The table below gives the electron affinity, ionisation energy and minimum direct gap of 6 sheets that contain selenium, calculated with PBEsol in GPAW. The crystal structures had been relaxed beforehand with rev-vdW-DF2.

```
crystal	form	electron affinity (eV)	ionisation energy (eV)	minimum direct gap (eV)
GeSnSe2	single layer	4.0	4.81	1.105
WMoTe3Se	2 layers	3.7	4.60	1.118
WMoTe2Se2	single layer	3.7	4.96	1.272
GeSe	2 layers	3.6	4.59	0.967
PbSe	2 layers	3.5	4.49	0.996
Sn4SeS3	single layer	3.5	4.34	1.054
```

There is a general tendency for the ionisation energy to be higher where the electron affinity is larger. This does not hold for GeSnSe2 and WMoTe2Se2. The electron affinity of GeSnSe2 is larger, at 4.0 eV against 3.7 eV, but its ionisation energy is lower, at 4.81 eV against 4.96 eV. The ionisation energy is highest for WMoTe2Se2 and lowest for Sn4SeS3, at 4.96 eV and 4.34 eV.